This page lists the maximum zone-centre phonon frequency without LO shift, lattice parameter a and electronic permittivity of 6 crystals with the fluorite structure. I calculated all values with PBE+D3 in VASP.

| crystal | max. phonon at Γ, no LO shift (cm⁻¹) | a (Å) | electronic relative permittivity |
|---|---|---|---|
| BaF2 | 242 | 6.250 | 2.331 |
| BeCl2 | 220 | 5.956 | 4.544 |
| SrF2 | 278 | 5.833 | 2.228 |
| CaF2 | 315 | 5.488 | 2.263 |
| CdF2 | 295 | 5.464 | 2.813 |
| MgF2 | 394 | 4.963 | 2.096 |

Crystals with a higher maximum zone-centre phonon frequency without LO shift mostly have a lower electronic permittivity, though not in every case. CaF2 does not fit the trend. Compared with SrF2, its maximum zone-centre phonon frequency without LO shift is higher (315 cm⁻¹ against 278 cm⁻¹), while its electronic permittivity is higher (2.263 against 2.228).